The table lists the calculated net spin moment per atom and degree of spin polarisation near the Fermi level of 11 crystals of space group P4/mmm that contain oxygen. All values were obtained with PBE in GPAW.

| crystal | net moment per atom (μB) | degree of spin polarisation (%) |
|---|---|---|
| CaCoO2 | 0.508 | 75 |
| SrFeO2 | 0.775 | 69 |
| CaFeO2 | 0.764 | 63 |
| CoAgO2 | 0.779 | 61 |
| MgFeO2 | 0.735 | 59 |
| Sr2FePtO6 | 0.441 | 30 |
| Ba2CrNiO6 | 0.142 | 16 |
| BaRu2SnO6 | 0.296 | 10 |
| LaTi2BiO6 | 0.045 | 6 |
| AlNiBi2O6 | 0.022 | 4 |
| BaRu2PbO6 | 0.308 | 0 |

As a tendency, the crystals with the larger net spin moments per atom also have the higher degrees of spin polarisation near the Fermi level. The tendency does not hold for CoAgO2 compared with CaCoO2. Although the net spin moment per atom of CoAgO2 is larger, at 0.779 μB against 0.508 μB, its degree of spin polarisation near the Fermi level of 61 % is lower than the 75 % of CaCoO2. The series MgFeO2 59 %, CaFeO2 63 %, SrFeO2 69 % varies a single element down its group. Each step raises the degree of spin polarisation near the Fermi level.